Each row of the table is one of 13 point defects in crystals that contain tin. The columns hold maximum gap near the Fermi level and maximum atomic spin moment. These were obtained from calculations with LDA in CP2K 2026.2. Before these calculations, the structures had been relaxed with PBEsol.

```
crystal     crystal structure                                      defect  max. gap near the Fermi level (eV)  max. spin moment of an atom (μB)
SnO2                 P4_2/mnm                   N-doped, cell of 24 atoms                                 0.7                              0.94
Si2GeSn3N8                 C2  Sn vacancy (site 2 of 2), cell of 27 atoms                                 0.5                              0.82
K4SnTe4                 P-43m                                    12.5% As                                 0.3                              0.80
SnF2                 P4_12_12                  In-doped, cell of 24 atoms                                 1.6                              0.76
SnPbF4                 C222_1                  In-doped, cell of 24 atoms                                 1.4                              0.75
Si2Ge3SnN8                R3m                Ge vacancy, cell of 27 atoms                                 0.8                              0.74
Si4SnC5                    Cm  Si vacancy (site 3 of 4), cell of 29 atoms                                 0.6                              0.58
SnC                    P6_3mc            H interstitial, cell of 33 atoms                                 1.1                              0.47
Sc2SnPbO6                  R3  Sc vacancy (site 2 of 2), cell of 29 atoms                                 1.2                              0.32
ZnSnO3                   C2/m                  Bi-doped, cell of 30 atoms                                 0.8                              0.22
Si2SnO6                    C2                  In-doped, cell of 36 atoms                                 3.2                              0.16
MgSnO3                    R-3                  Na-doped, cell of 40 atoms                                 2.5                              0.10
Mg2SiSnO6                  R3                  Ga-doped, cell of 40 atoms                                 3.3                              0.08
```

The maximum atomic spin moment and the maximum gap near the Fermi level mostly move in opposite directions. Where the maximum atomic spin moment is larger, the maximum gap near the Fermi level is usually smaller. Compare In-doped SnF2 with Bi-doped ZnSnO3. The maximum atomic spin moment is 0.76 μB for In-doped SnF2 and 0.22 μB for Bi-doped ZnSnO3, so it is larger for In-doped SnF2. The maximum gap near the Fermi level is 1.6 eV for In-doped SnF2 and 0.8 eV for Bi-doped ZnSnO3, which is larger for In-doped SnF2. The mean maximum gap near the Fermi level is 1.9 eV for the 6 crystals that contain oxygen and 0.9 eV for all others.